### The volume per atom and band gap of crystals of space group P6/mmm that contain oxygen

The table lists the volume per atom and band gap of 6 crystals of space group P6/mmm that contain oxygen. All values were calculated with PBEsol in the unnamed plane-wave code.

| crystal | volume per atom (Å³) | band gap (eV) |
|---|---|---|
| MoO3 | 14.87 | 0.0 |
| WO3 | 14.97 | 0.6 |
| KAs4IO6 | 18.43 | 2.5 |
| KAl4IO6 | 20.16 | 1.6 |
| NaBi4IO6 | 24.93 | 1.9 |
| KBi4IO6 | 25.35 | 2.0 |

At the top of the range in volume per atom stands KBi4IO6, with 25.35 Å³. At the bottom stands MoO3, with 14.87 Å³. The table shows a link between the two properties. A larger band gap mostly comes with a larger volume per atom. KAs4IO6 and NaBi4IO6 go against this tendency. The band gap of KAs4IO6 is larger, 2.5 eV against 1.9 eV. Yet its volume per atom is smaller, 18.43 Å³ against 24.93 Å³. As is usual for PBEsol, the calculated band gaps are likely smaller than measured ones. These results say nothing about whether each crystal can be made. Some have so far only been described on paper.